Crystals of four elements compared by minimum optical phonon frequency and estimated Vickers hardness

Here are 8 crystals of four elements. Their minimum optical phonon frequency and estimated Vickers hardness were calculated with PET-MAD-S 1.6 in UPET 0.3.1.

| crystal | min. optical phonon at Γ (cm⁻¹) | estimated Vickers hardness (GPa) |
|---|---|---|
| GaIn2Sb2P (Cm) | 52.20 | 4.12 |
| AlInSbAs (Pmm2) | 59.46 | 3.94 |
| InBAsP (Pmm2) | 106.60 | 6.84 |
| GaBSbAs (R3m) | 76.13 | 8.80 |
| In5SbAs3P (Cm) | 43.85 | 3.75 |
| Ga3In2BSb6 (P3m1) | 26.29 | 4.00 |
| In2BAsP2 (Cm) | 66.06 | 6.49 |
| Al6GaAs6P (Cm) | 71.71 | 6.16 |

Crystals with a higher estimated Vickers hardness mostly have a higher minimum optical phonon frequency too. Compare GaIn2Sb2P and AlInSbAs: the estimated Vickers hardness of GaIn2Sb2P is higher (4.12 GPa against 3.94 GPa), while its minimum optical phonon frequency is lower (52.20 cm⁻¹ against 59.46 cm⁻¹).